For 15 crystals of space group R-3, the density, volume per atom and formation energy were calculated with SevenNet-l3i5 using SevenNet. The results are collected in the following table. Unlike the other columns, the mean atomic mass is derived from the formula alone and not from the calculations.

```
crystal,density (g/cm³),volume per atom (Å³),mean atomic mass (u),formation energy (eV/atom)
CoCu5Sn6,8.0,18.809,90.74,-0.0263
NiPt3As8,9.5,18.053,103.61,-0.4596
Ba2LaRuO6,6.3,16.135,61.06,-2.3744
La2TiPbO6,6.8,15.456,62.89,-2.8080
NaTaO3,6.3,13.339,50.39,-2.6462
ZnIn2SnO6,6.5,12.943,50.97,-1.4745
ScInO3,5.5,12.612,41.55,-2.5282
ZnSnO3,6.5,11.929,46.42,-1.5104
MgHfO3,7.1,11.727,50.16,-3.1772
ScGaO3,4.9,10.977,32.54,-2.6398
Sc4Ti3O12,4.1,10.951,27.13,-3.2426
TiZnO3,5.0,10.690,32.25,-2.3810
LuTiB2O6,5.4,10.451,34.05,-2.8677
ScAlO3,3.9,10.296,23.99,-3.2152
CuGeO3,6.1,10.085,36.83,-1.1141
```

The mean atomic mass and the volume per atom show a broad tendency to go together. Crystals with a higher mean atomic mass mostly also have a larger volume per atom. Against this tendency, CuGeO3 has a higher mean atomic mass than Sc4Ti3O12 (36.83 u and 27.13 u) but a smaller volume per atom (10.085 Å³ and 10.951 Å³).